# Table of mean nearest-neighbour distance and formation energy for crystals of space group P4/mmm that contain cobalt

The table below covers 19 crystals of space group P4/mmm that contain cobalt. Its columns give the mean nearest-neighbour distance and formation energy. None of these values was measured. They come from r2SCAN calculations in VASP 6.6.1.

\begin{tabular}{lrr}
\hline
crystal & mean nearest-neighbour distance (Å) & formation energy (eV/atom) \\
\hline
KCoF3 & 2.180 & -2.56 \\
CoNiSi4 & 2.300 & -0.43 \\
CoNi3Si8 & 2.301 & -0.40 \\
CoPdSi4 & 2.338 & -0.31 \\
CoPtSi4 & 2.343 & -0.44 \\
AlCo5Si4 & 2.369 & -0.45 \\
Al4CoCu & 2.446 & -0.20 \\
VAlCo2 & 2.467 & -0.41 \\
Al3Co2Ir & 2.485 & -0.74 \\
Mn2CoNi & 2.487 & -0.26 \\
Al6CoNi4Pt & 2.490 & -0.72 \\
Al4CoPtRu2 & 2.542 & -0.81 \\
ZrGa5Co & 2.549 & -0.43 \\
Al6CoPtRu4 & 2.549 & -0.78 \\
Al6CoPtIr4 & 2.570 & -0.97 \\
HfAlCo2 & 2.579 & -0.50 \\
LaGa5Co & 2.651 & -0.41 \\
Al6CoAg4Pt & 2.669 & -0.26 \\
La2In8Co & 3.049 & -0.43 \\
\hline
\end{tabular}

Knowing the mean nearest-neighbour distance of a crystal in this table does not tell you much about its formation energy. Going down a group gives the series CoNiSi4 -0.43 eV/atom, CoPdSi4 -0.31 eV/atom, CoPtSi4 -0.44 eV/atom. The formation energy changes direction along the way.